Formation energy, electron–phonon coupling constant and density across crystals of space group P-6m2 that contain nitrogen

Tabulated are calculated formation energy, electron–phonon coupling constant and density (PBEsol, the unnamed code) for 10 crystals of space group P-6m2 that contain nitrogen.

<table>
<tr><th>crystal</th><th>formation energy (eV/atom)</th><th>electron–phonon coupling λ</th><th>density (g/cm³)</th></tr>
<tr><td>V3MoN4</td><td>-1.1862</td><td>0.13</td><td>7.24</td></tr>
<tr><td>ZrNb3N4</td><td>-1.4480</td><td>0.19</td><td>8.24</td></tr>
<tr><td>TaNb2CN2</td><td>-0.9946</td><td>0.28</td><td>10.39</td></tr>
<tr><td>Hf2CN</td><td>-1.3149</td><td>0.40</td><td>13.40</td></tr>
<tr><td>Nb3MoN4</td><td>-1.0573</td><td>0.42</td><td>8.69</td></tr>
<tr><td>Ti3MoN4</td><td>-1.4176</td><td>0.45</td><td>6.42</td></tr>
<tr><td>Ti2W3N5</td><td>-1.0136</td><td>0.45</td><td>12.15</td></tr>
<tr><td>Ta3MoN4</td><td>-1.1241</td><td>0.54</td><td>13.80</td></tr>
<tr><td>V2W3N5</td><td>-0.7751</td><td>0.54</td><td>12.75</td></tr>
<tr><td>TiW3N4</td><td>-0.7543</td><td>0.65</td><td>13.83</td></tr>
</table>

Among these crystals, TiW3N4 shows the largest electron–phonon coupling constant and V3MoN4 the smallest, with 0.65 and 0.13. Where the density is higher, the electron–phonon coupling constant is usually larger too. One departure: TaNb2CN2 exceeds Ti3MoN4 in density (10.39 g/cm³ against 6.42 g/cm³), while its electron–phonon coupling constant of 0.28 is smaller than the 0.45 of Ti3MoN4. The trend also fails for Hf2CN versus Ti2W3N5, where the higher density of Hf2CN (13.40 g/cm³ vs. 12.15 g/cm³) is accompanied by a smaller electron–phonon coupling constant (0.40 vs. 0.45). The mean electron–phonon coupling constant is 0.55 for the 3 crystals that contain tungsten and 0.34 for all others.